# Crystals of space group C2: formation energy and band gap

For 16 crystals of space group C2, the table gives the formation energy and band gap calculated with PBE in CP2K. Unlike the other columns, the mean atomic mass comes directly from the formula.

| crystal | formation energy (eV/atom) | mean atomic mass (u) | band gap (eV) |
|---|---|---|---|
| TiC2O6 | −1.54 | 18.65 | 3.2 |
| AlGaN2O8 | −0.73 | 21.06 | 4.1 |
| MgHfSi2O7 | −2.97 | 33.72 | 5.0 |
| CdSi2SnO7 | −2.08 | 36.30 | 2.4 |
| SiGeSn2O8 | −1.61 | 38.84 | 2.5 |
| CdGe2SnO7 | −1.42 | 44.40 | 1.5 |
| Li2HfWO6 | −2.62 | 47.22 | 3.5 |
| Ti3TaSi6Ge2 | −0.45 | 53.19 | 0.0 |
| TiMoSi2Ge2 | −0.30 | 57.54 | 0.0 |
| Al3Mo3SiGe2 | −0.28 | 60.24 | 0.0 |
| Nb8AsP7 | −0.99 | 64.69 | 0.0 |
| Zn2Ge2As3P | −0.19 | 66.47 | 0.2 |
| AlGa2In4As7 | −0.30 | 82.15 | 0.0 |
| ZrHf7Si8 | −0.85 | 97.83 | 0.0 |
| Sn3TeSeS | −0.36 | 99.13 | 0.0 |
| Au6TeSCl2 | 0.12 | 141.24 | 0.0 |

- As a rule, a larger band gap goes with a lower formation energy in this table, though not in every case.
- One exception is Zn2Ge2As3P: its band gap is larger than that of Ti3TaSi6Ge2 (0.2 eV against 0.0 eV), yet its formation energy is higher (−0.19 eV/atom against −0.45 eV/atom).
- Of the crystals in the table, 7 contain oxygen. Their mean formation energy is −1.85 eV/atom, while the remaining ones average −0.40 eV/atom.

Calculations of this kind do not show whether all of these crystals can be made, and some of them exist only on paper.